This table gives the volume per atom and formation energy of 14 crystals that contain carbon. The values are results of calculations with PBEsol in GPAW 26.7.0.

```json
[
  {"crystal": "Si5Ge3C4", "structure": "P3m1", "volume per atom (Å³)": 14.184, "formation energy (eV/atom)": 0.402},
  {"crystal": "Ti5VC4", "structure": "P-3m1", "volume per atom (Å³)": 11.755, "formation energy (eV/atom)": -0.684},
  {"crystal": "Ge4SnC", "structure": "C2", "volume per atom (Å³)": 18.640, "formation energy (eV/atom)": 0.446},
  {"crystal": "Si5Ge2SnC4", "structure": "R3", "volume per atom (Å³)": 14.348, "formation energy (eV/atom)": 0.282},
  {"crystal": "SiGe4C", "structure": "Cm", "volume per atom (Å³)": 18.872, "formation energy (eV/atom)": 0.371},
  {"crystal": "HfMoCO", "structure": "P3m1", "volume per atom (Å³)": 11.195, "formation energy (eV/atom)": -1.027},
  {"crystal": "Si5Pb3C4", "structure": "P3m1", "volume per atom (Å³)": 16.965, "formation energy (eV/atom)": 0.717},
  {"crystal": "SiGe6Sn4C", "structure": "Cm", "volume per atom (Å³)": 23.785, "formation energy (eV/atom)": 0.235},
  {"crystal": "Ti3Ta5C4", "structure": "P3m1", "volume per atom (Å³)": 13.106, "formation energy (eV/atom)": -0.570},
  {"crystal": "SrScB4C4", "structure": "P4/m", "volume per atom (Å³)": 10.176, "formation energy (eV/atom)": -0.312},
  {"crystal": "ZrWC2", "structure": "P3m1", "volume per atom (Å³)": 13.505, "formation energy (eV/atom)": -0.025},
  {"crystal": "Si5Sn3C4", "structure": "P3m1", "volume per atom (Å³)": 15.993, "formation energy (eV/atom)": 0.515},
  {"crystal": "Nb2Mo2CN3", "structure": "P3m1", "volume per atom (Å³)": 10.268, "formation energy (eV/atom)": -0.794},
  {"crystal": "Ti5VC6", "structure": "C2/m", "volume per atom (Å³)": 9.715, "formation energy (eV/atom)": -0.842}
]
```

Crystals with a larger volume per atom tend to have a higher formation energy as well. The rule is not strict. SiGe6Sn4C is an exception. Its volume per atom is larger than that of Si5Sn3C4 (23.785 Å³ against 15.993 Å³). Yet its formation energy, 0.235 eV/atom, is lower than that of Si5Sn3C4, 0.515 eV/atom. Ti5VC4 is a further exception. Its volume per atom is larger than that of SrScB4C4, 11.755 Å³ against 10.176 Å³. Yet its formation energy is lower, −0.684 eV/atom against −0.312 eV/atom. The volume per atom reaches its maximum for SiGe6Sn4C and its minimum for Ti5VC6. The two values are 23.785 Å³ and 9.715 Å³. The mean volume per atom is 17.966 Å³ among the 5 crystals that contain germanium. It is 12.520 Å³ among all other entries. Going down the group in the series Si5Ge3C4 14.184 Å³, Si5Sn3C4 15.993 Å³, Si5Pb3C4 16.965 Å³, the volume per atom rises steadily.

Such calculations do not settle whether these crystals can all be made. Some have only been described on paper.